**Calculated mean nearest-neighbour distance and surface energy for films that contain vanadium**

The following table covers 7 films that contain vanadium and gives their mean nearest-neighbour distance and surface energy as calculated with PET-OMat-S in UPET.

```
crystal      crystal structure    film  mean nearest-neighbour distance (Å)  surface energy (J/m²)
VNi3(100)               I4/mmm   7.0 Å                                2.431                   2.69
VNi2(110)                 Immm   6.1 Å                                2.459                   2.35
VW2N3(010)                Amm2   5.7 Å                                2.059                   2.11
Nb3V(100)                 Pmma   4.8 Å                                2.612                   2.10
HfVN2(001)                Pmmn   5.1 Å                                2.106                   1.67
ScVSi2(010)             Pmc2_1  10.1 Å                                2.486                   1.60
VO2(100)              P4_2/mnm   9.1 Å                                1.870                   1.03
```

In this set the mean nearest-neighbour distance does not follow the surface energy in any clear way.